So far, 8 crystals that contain molybdenum have been calculated with rev-vdW-DF2 in VASP, and their volume per atom and formation energy are listed in the table.

```
crystal      structure  volume per atom (Å³)  formation energy (eV/atom)
WMoSe3S             Pm                  19.9                     -0.7130
TaMoSe3S          P3m1                  20.6                     -0.8029
W2Mo2Te5S3          Pm                  22.5                     -0.4169
ZrMoS4            P3m1                  20.1                     -1.1412
W3MoTe8           Pmm2                  25.4                     -0.1038
MoSnTe4           P2/m                  28.7                     -0.0807
TaMoO4           P-6m2                  11.9                     -2.2415
Hf2Mo2Te7Se         Pm                  27.0                     -0.4977
```

Where the formation energy is higher, the volume per atom is usually larger too. For WMoSe3S and TaMoSe3S, things go the other way: WMoSe3S leads in formation energy with -0.7130 eV/atom against -0.8029 eV/atom, but its volume per atom is smaller, at 19.9 Å³ compared with 20.6 Å³.